**Computed minimum direct gap and mean nearest-neighbour distance for a set of crystals that contain aluminium**

For 13 crystals that contain aluminium, the minimum direct gap and mean nearest-neighbour distance are given in the following table. The values were obtained from calculations with PBE in CP2K. No calculation is needed for the mean atomic mass, since it follows from the formula of each crystal.

```json
[
  {"crystal": "La2LuAlO6 (R3)", "minimum direct gap (eV)": 4.3, "mean nearest-neighbour distance (Å)": 2.0870, "mean atomic mass (u)": 57.58},
  {"crystal": "AlBN2 (Cm)", "minimum direct gap (eV)": 2.8, "mean nearest-neighbour distance (Å)": 1.5928, "mean atomic mass (u)": 16.45},
  {"crystal": "K2AlAgCl6 (Fm-3m)", "minimum direct gap (eV)": 2.2, "mean nearest-neighbour distance (Å)": 2.6394, "mean atomic mass (u)": 42.57},
  {"crystal": "YScAl2N4 (P-42m)", "minimum direct gap (eV)": 1.8, "mean nearest-neighbour distance (Å)": 2.0143, "mean atomic mass (u)": 30.48},
  {"crystal": "AlAgSeS (Cc)", "minimum direct gap (eV)": 1.4, "mean nearest-neighbour distance (Å)": 2.3869, "mean atomic mass (u)": 61.47},
  {"crystal": "Al4GaIn2P7 (Imm2)", "minimum direct gap (eV)": 1.4, "mean nearest-neighbour distance (Å)": 2.4085, "mean atomic mass (u)": 44.58},
  {"crystal": "AlGaS3 (Cm)", "minimum direct gap (eV)": 1.2, "mean nearest-neighbour distance (Å)": 2.3170, "mean atomic mass (u)": 38.58},
  {"crystal": "Y2AlGa2N5 (I-4m2)", "minimum direct gap (eV)": 1.2, "mean nearest-neighbour distance (Å)": 2.0500, "mean atomic mass (u)": 41.43},
  {"crystal": "Al5GaSbP5 (Cm)", "minimum direct gap (eV)": 0.9, "mean nearest-neighbour distance (Å)": 2.4065, "mean atomic mass (u)": 40.11},
  {"crystal": "Al2GaSb3 (P3m1)", "minimum direct gap (eV)": 0.4, "mean nearest-neighbour distance (Å)": 2.6972, "mean atomic mass (u)": 81.49},
  {"crystal": "Al2InSb2As (Cm)", "minimum direct gap (eV)": 0.4, "mean nearest-neighbour distance (Å)": 2.6025, "mean atomic mass (u)": 81.20},
  {"crystal": "AlGaCu2Se4 (I-4)", "minimum direct gap (eV)": 0.3, "mean nearest-neighbour distance (Å)": 2.4444, "mean atomic mass (u)": 67.46},
  {"crystal": "AlGa2Sb3 (Imm2)", "minimum direct gap (eV)": 0.2, "mean nearest-neighbour distance (Å)": 2.6992, "mean atomic mass (u)": 88.62}
]
```

It can be seen that mean nearest-neighbour distance and mean atomic mass mostly rise together: the crystals with a larger mean nearest-neighbour distance usually have a higher mean atomic mass. An exception to this tendency is formed by K2AlAgCl6 and AlAgSeS. The mean nearest-neighbour distance of K2AlAgCl6 is larger (2.6394 Å against 2.3869 Å), yet its mean atomic mass (42.57 u) is lower than that of AlAgSeS (61.47 u).

A further exception is found for Al5GaSbP5 and La2LuAlO6. The larger mean nearest-neighbour distance is held by Al5GaSbP5 (2.4065 Å against 2.0870 Å), yet its mean atomic mass is lower: 40.11 u compared with 57.58 u for La2LuAlO6. If K2AlAgCl6 is compared with Al2InSb2As, almost equal values of mean nearest-neighbour distance are found, 2.6394 Å and 2.6025 Å. The mean atomic mass is clearly different, though: 42.57 u and 81.20 u.